The table lists 10 point defects in crystals that contain cadmium. For each one it gives the defect formation energy and gap between filled and empty levels. All values were calculated with PBEsol in GPAW 26.7.0.

| crystal | crystal structure | defect | defect formation energy (eV) | gap between filled and empty levels (eV) |
|---|---|---|---|---|
| Zn5CdS6 | P3m1 | S vacancy (site 5 of 6), cell of 35 atoms | 3.8 | 1.6 |
| CdAs2O6 | P-31m | O vacancy, cell of 26 atoms | 3.6 | 1.3 |
| Cd4Te2SeS | R3m | Cd vacancy (next to 1 S and 3 Se), cell of 31 atoms | 3.0 | 0.0 |
| Cd2SeS | P3m1 | Se vacancy (site 1 of 2), cell of 31 atoms | 2.7 | 1.1 |
| ZnCdTe2 | R3m | Cd-on-Te antisite (next to 3 Cd and 1 Zn), −3% biaxial strain in the (0001) plane, cell of 28 atoms | 2.1 | 0.4 |
| HgCdTe2 | P3m1 | Te vacancy (next to 3 Cd and 1 Hg), cell of 35 atoms | 1.9 | 0.3 |
| CdS | zinc blende | H interstitial, cell of 33 atoms | 1.7 | 0.0 |
| CdPb4Te4S | R3m | Te-on-Pb antisite (site 2 of 4), cell of 30 atoms | 1.7 | 0.2 |
| CdPbTeSe | R3m | Pb vacancy, +3% biaxial strain in the (0001) plane, cell of 27 atoms | 1.7 | 0.0 |
| Cd6SeS5 | Cm | Li interstitial, cell of 25 atoms | −0.2 | 0.0 |

Of the crystals listed, 5 contain tellurium. Their gap between filled and empty levels averages 0.2 eV, against 0.8 eV for the others. As a rule, a higher defect formation energy comes with a larger gap between filled and empty levels. There may be exceptions. Not all crystals follow it. The Cd vacancy in Cd4Te2SeS has a higher defect formation energy than the Te vacancy in HgCdTe2, 3.0 eV versus 1.9 eV. Its gap between filled and empty levels, however, is smaller: 0.0 eV versus 0.3 eV.

Defect energies here refer to the pure elements as the source and sink of atoms. The defects are neutral.